For 7 films that contain zirconium, we calculated the minimum direct gap, ionisation energy and electron affinity with r2SCAN, using VASP. The results are collected in the table. The structures used here come from an earlier relaxation with PBEsol, not with the method of the present calculations.

| crystal | crystal structure | film | minimum direct gap (eV) | ionisation energy (eV) | electron affinity (eV) |
|---|---|---|---|---|---|
| ZrS2(010) | P2_1/c | 12.7 Å | 1.32 | 4.3 | 3.206 |
| ZrSiSeO3(110) | – | 9 Å, Se at the surface | 2.02 | 5.6 | 4.048 |
| Zr3Sn3Te2S10(110) | – | 8 Å, Te at the surface | 0.50 | 5.8 | 5.309 |
| ZrSiN2F2(010) | – | 7 Å, F at the surface | 3.17 | 6.2 | 3.000 |
| ZrGeSO3(001) | – | 10 Å, S at the surface | 1.95 | 6.3 | 4.779 |
| ZrO2(110) | I4_1/amd | 8.5 Å | 4.15 | 6.6 | 2.450 |
| Zr2SO3(100) | – | 10 Å, S at the surface | 2.01 | 6.9 | 5.191 |

The electron affinity ranges from 2.450 eV for ZrO2(110) to 5.309 eV for Zr3Sn3Te2S10(110). As a tendency, a crystal with a larger electron affinity has a smaller minimum direct gap. Not every pair fits. Take Zr2SO3(100) (electron affinity 5.191 eV, minimum direct gap 2.01 eV) and ZrS2(010) (electron affinity 3.206 eV, minimum direct gap 1.32 eV): Zr2SO3(100) has the larger electron affinity, yet its minimum direct gap is larger. If you split the table into the 4 crystals that contain sulfur and the rest, the mean electron affinity is 4.621 eV for the first group and 3.166 eV for the second.